**Table of Fermi velocity and maximum atomic spin moment for crystals that contain copper**

The 8 crystals that contain copper in the table below were calculated with PW91 in GPAW 26.7.0, and for each we give the Fermi velocity and maximum atomic spin moment. Before the calculations reported here, each structure was relaxed with PBEsol.

```
crystal   structure  mean Fermi velocity (×10⁵ m/s)  max. spin moment of an atom (μB)
Al2CoCu      P4/mmm                             5.0                             0.374
CoCu2Sn        P4mm                             4.1                             0.748
AlCoCu2        P4mm                             3.8                             0.245
CoCu           R-3m                             3.5                             1.559
CoCu      CsCl type                             3.3                             1.425
CrCuTeSe       P3m1                             3.3                             2.839
CoCu        WC type                             3.2                             1.549
Co2NiCu        Pmm2                             2.7                             1.656
```

The maximum atomic spin moment ranges from 0.245 μB for AlCoCu2 to 2.839 μB for CrCuTeSe. Broadly, where the Fermi velocity is higher, the maximum atomic spin moment is smaller. One departure concerns CoCu (R-3m) and CoCu (CsCl type). With 3.5 ×10⁵ m/s, CoCu (R-3m) has a higher Fermi velocity than CoCu (CsCl type) with 3.3 ×10⁵ m/s, but its maximum atomic spin moment is larger: 1.559 μB compared with 1.425 μB.